Calculations with PBEsol in the unnamed plane-wave code gave the formation energy and density of 17 crystals that contain tantalum, which are listed in the table. Unlike the other columns, the mean atomic mass came directly from the formula of each crystal. Whether every crystal in this data set can be made was not shown by these calculations. Some are known only on paper.

| crystal | formation energy (eV/atom) | density (g/cm³) | mean atomic mass (u) |
|---|---|---|---|
| TaNbW2 (Heusler) | -0.0713 | 16.16 | 160 |
| HfTa2CrW2 (C2/m) | 0.1028 | 15.81 | 160 |
| Ta8Ni3Pt (I4_122) | -0.2985 | 15.97 | 152 |
| Ta4InTe4Se4 (F-43m) | -0.5518 | 8.32 | 128 |
| TiTa2Ru3 (P-3m1) | -0.4376 | 13.11 | 119 |
| TaVSe5 (I4mm) | -0.1711 | 4.12 | 90 |
| Ta3NiSi4 (Pm) | -0.4073 | 10.30 | 89 |
| LiTaSe3 (R3c) | -0.7692 | 6.62 | 85 |
| Hf2TaNbC4 (Pmmm) | 0.0929 | 11.46 | 85 |
| TaWO4 (P-42_1m) | -2.3074 | 10.45 | 71 |
| Ba2YTaO6 (C2/m) | -3.2684 | 7.18 | 64 |
| TiTaCN (Pmm2) | -0.7907 | 10.03 | 64 |
| Ta3GeO8 (I-42m) | -2.3607 | 9.38 | 62 |
| TaSiC2 (R3m) | 0.0858 | 7.97 | 58 |
| LiTaAlP3 (Ama2) | -0.3176 | 4.41 | 51 |
| Ta2Al3N3O4 (I-4m2) | -1.4356 | 6.47 | 46 |
| TaSi5Ge2C4 (P3m1) | 0.1895 | 5.32 | 43 |

The density ranged from 4.12 g/cm³ for TaVSe5 to 16.16 g/cm³ for TaNbW2. In most pairs of crystals, the one with the higher density also had the higher mean atomic mass.

An example that did not follow was Ta3GeO8 against TaVSe5. The density was 9.38 g/cm³ for Ta3GeO8 and 4.12 g/cm³ for TaVSe5, yet the mean atomic mass of Ta3GeO8 (62 u) was lower than that of TaVSe5 (90 u). Since density is the mean atomic mass divided by the volume per atom, TaVSe5 can be less dense than Ta3GeO8 despite its heavier atoms. Its atoms take up more room: 36.118 Å³ against 10.968 Å³. Of the crystals in the table, 3 contain tungsten. Their mean density was 14.14 g/cm³, against 8.62 g/cm³ for the others.